Here are 11 crystals of four elements, each with its bulk modulus, minimum optical phonon frequency and transverse speed of sound. The numbers come from calculations with PBEsol, run in VASP 6.6.1.

| crystal | structure | bulk modulus (GPa) | min. optical phonon at Γ (cm⁻¹) | transverse speed of sound (km/s) |
|---|---|---|---|---|
| Pb3BPO3 | P6_3/mmc | 52.0 | 37 | 1.704 |
| K2GaAgF6 | Fm-3m | 56.3 | -80 | 1.783 |
| K2IBrO6 | Cm | 24.2 | 56 | 2.053 |
| Li2NbBiO6 | R3 | 70.2 | 121 | 2.230 |
| Mg2ZnCdS4 | Pm | 63.2 | 52 | 2.461 |
| Al8Sb4As3P | C2 | 63.8 | 56 | 2.959 |
| Mg3Zn3W2N8 | Pm | 143.1 | 107 | 3.059 |
| LiSnBO4 | I-4 | 81.6 | 191 | 3.081 |
| Al2InAsP2 | Cm | 75.2 | 77 | 3.233 |
| K2TaBiO6 | Amm2 | 111.7 | 71 | 3.392 |
| AlGaB2N4 | P-42m | 266.6 | 273 | 6.386 |

AlGaB2N4 has the highest minimum optical phonon frequency in the table. The lowest belongs to K2GaAgF6. There is a clear tendency here. The minimum optical phonon frequency is usually higher when the bulk modulus is higher. Compare K2TaBiO6 with Li2NbBiO6. The bulk modulus is 111.7 GPa for K2TaBiO6 and 70.2 GPa for Li2NbBiO6. The minimum optical phonon frequency is 71 cm⁻¹ for K2TaBiO6 and 121 cm⁻¹ for Li2NbBiO6. So K2TaBiO6 has the higher bulk modulus but the lower minimum optical phonon frequency. Split the table in two. The 3 crystals that contain boron average 167 cm⁻¹ in minimum optical phonon frequency, and the remaining ones average 58 cm⁻¹. In the table, a negative frequency stands for an imaginary one. An imaginary frequency means the structure is not stable in this form. Whether all of these crystals can be made is a question these calculations leave open. Some exist only on paper.